### Change in volume per atom and distance to the site's neighbours for a set of nitrogen-doped crystals that contain oxygen

The entries in the table are the change in volume per atom and distance to the site's neighbours of 10 nitrogen-doped crystals that contain oxygen, computed with SevenNet-0+D3(BJ) in SevenNet.

| crystal | crystal structure | defect | change in volume (%) | mean distance to neighbours (Å) |
|---|---|---|---|---|
| Al2SiO5 | Pnma | N-doped, cell of 32 atoms | 1.01 | 1.690 |
| HfO2 | P4_2/mnm | N-doped, cell of 24 atoms | 0.88 | 2.097 |
| CaSeO4 | I4_1/a | N-doped, cell of 24 atoms | 0.79 | 1.750 |
| SiGeO4 | C2 | N-doped, cell of 36 atoms | 0.78 | 1.816 |
| Li2MnO3 | C2/m | N-doped, cell of 36 atoms | 0.53 | 2.040 |
| Al2O3 | R-3c | N-doped, cell of 40 atoms | 0.44 | 1.910 |
| SiO2 | P4_2/mnm | N-doped, cell of 24 atoms | 0.31 | 1.821 |
| ZnCdSiO4 | I2_12_12_1 | N-doped, cell of 28 atoms | 0.08 | 1.748 |
| CaH2O2 | P-3m1 | N-doped, cell of 30 atoms | -0.39 | 1.040 |
| BiSbO4 | Cmmm | N-doped, cell of 24 atoms | -0.72 | 2.016 |

If the crystals are sorted by change in volume per atom, their distance to the site's neighbours shows no clear pattern. Of the crystals listed, N-doped Al2SiO5 has the largest change in volume per atom, 1.01 %, and N-doped BiSbO4 the smallest, -0.72 %.